Listed below are 6 crystals that contain copper with their volume per atom, density and formation energy, each worked out in SIESTA with PBE.

```
crystal   structure  volume per atom (Å³)  density (g/cm³)  formation energy (eV/atom)
NiCuAg         Cmcm                 13.57            9.383                        0.19
CuPtIr         P3m1                 14.21           17.562                        0.05
NiCu2Sn       F-43m                 14.08            8.975                       -0.01
CuIrGe2        Pnnm                 16.38           10.161                       -0.09
Al5Cu4Pt       C2/m                 14.66            6.619                       -0.38
BaZrCuO4       I4mm                 13.80            6.120                       -2.34
```

Of all the crystals in the table, NiCuAg has the highest formation energy at 0.19 eV/atom, while BaZrCuO4 has the lowest formation energy at -2.34 eV/atom. If you sort the crystals by formation energy, the density generally climbs along with it, if not at every single step. NiCuAg goes against this: its formation energy is higher than that of CuPtIr (0.19 eV/atom against 0.05 eV/atom), yet its density is lower (9.383 g/cm³ against 17.562 g/cm³).

In general, PBE gives slightly too large volumes and therefore slightly too low densities.